We calculated the effective hole mass, band gap and effective electron mass of 18 crystals of four elements. The method was PBE+U, and the program was SIESTA. We did not relax the structures again. They had been relaxed with r2SCAN before.

```
crystal             hole mass (mₑ)  band gap (eV)  electron mass (mₑ)
Mg2SiGeO6 (R3)                2.19          4.750                0.40
ZrHf2GeO8 (Pmm2)              2.98          3.898                0.78
KScTi2O6 (Pmm2)               2.18          3.489                1.54
KScZr2O6 (Amm2)               1.81          3.330                1.52
SrHfAl2O6 (I-42m)             0.99          3.295                1.15
SrZrAl2O6 (I-42m)             0.99          2.820                1.29
KScTi2O6 (Amm2)               1.61          2.677                1.17
ZrTiPb2O6 (Fm-3m)             0.46          2.519                0.27
Sr3ZrTi2O9 (Cmmm)             1.23          2.451                0.63
SrHfAl2O6 (P4/mmm)            0.82          2.159                0.56
SrTiAl2O6 (R32)               1.39          1.905                1.22
BaCaCu4O4 (I-4m2)             2.32          1.763                0.66
SrZrAl2O6 (P4/mmm)            0.78          1.714                0.60
SrTiAl2O6 (I-42m)             1.04          1.700                1.49
ScInCu2O4 (P2/m)              2.89          1.490                0.58
TaNb2VO10 (Pm)                2.20          1.071                0.98
SrAl2SnO6 (I-42m)             1.19          0.992                0.32
SrTiAl2O6 (P4/mmm)            0.67          0.589                0.97
```

The effective hole mass ranges from 0.46 mₑ for ZrTiPb2O6 to 2.98 mₑ for ZrHf2GeO8. We see no clear link between the band gap and the effective hole mass in these data. The effective hole mass averages 1.01 mₑ over the 9 crystals that contain strontium. Over the other crystals it averages 2.07 mₑ.